This table holds the Young's modulus and volume per atom that I calculated for 10 crystals of space group P6_3/mmc. The calculations were done with PET-OMat-S in UPET.

```
crystal   Young's modulus (GPa)  volume per atom (Å³)
Na3Sb                        27                29.918
Pt2Sn3                       73                22.351
Li2AuP                       78                15.421
Cr3Sn                       156                14.165
Ti2GaFe3                    180                13.227
AlW2N                       288                12.921
Zr3CN2                      349                12.469
AlMo4C3                     295                12.020
Ta3Al3C5                    318                11.288
VWN2                        614                 9.428
```

The largest volume per atom in the table belongs to Na3Sb (29.918 Å³), the smallest to VWN2 (9.428 Å³). The Young's modulus and the volume per atom tend to move in opposite directions: a higher Young's modulus usually comes with a smaller volume per atom. Zr3CN2 and AlMo4C3 are an exception. Zr3CN2 has the higher Young's modulus (349 GPa against 295 GPa). Yet its volume per atom is larger, at 12.469 Å³ against 12.020 Å³. For the 3 crystals that contain nitrogen, the volume per atom averages 11.606 Å³. For all other crystals in the table it averages 16.913 Å³.